A worked example: minimum direct gaps in crystals of three elements

We calculated the minimum direct gaps of 14 crystals of three elements with mBJ, running the calculations in VASP 6.6.1. The table gathers the results. The structures used here were relaxed beforehand with PBEsol, another method. The mean atomic mass in the table is not a result of the calculations. It follows directly from the chemical formula.

```
crystal          minimum direct gap (eV)  mean atomic mass (u)
GaCuO2 (R-3m)                       2.55                 41.32
AlBP2 (P3m1)                        1.92                 24.93
Cd2TeSe (P-4m2)                     1.68                107.85
AlIn2As3 (Cm)                       1.23                 80.23
LiTaO3 (R-3c)                       4.76                 47.18
Cd2SnO4 (Pbam)                      2.38                 58.22
GeSn3O8 (R-3)                       2.66                 46.40
Ga2InP3 (R3)                        1.94                 57.86
Sr3SO2 (P-3m1)                      4.18                 54.49
Al2SiO5 (Pnma)                      7.19                 20.26
K2GeF6 (P-3m1)                      9.37                 29.42
TaAlO4 (P-4m2)                      4.38                 45.32
LiGaO2 (R-3m)                       6.25                 27.17
NaHO (Pbcm)                         6.80                 13.33
```

As a rough rule, crystals with a higher mean atomic mass tend to have a smaller minimum direct gap. Not every pair follows this rule. LiTaO3 has a higher mean atomic mass than AlBP2 (47.18 u against 24.93 u), yet its minimum direct gap is larger: 4.76 eV against 1.92 eV. Start by finding the ends of the range. K2GeF6 has the largest minimum direct gap in the table, 9.37 eV, and AlIn2As3 has the smallest minimum direct gap, 1.23 eV.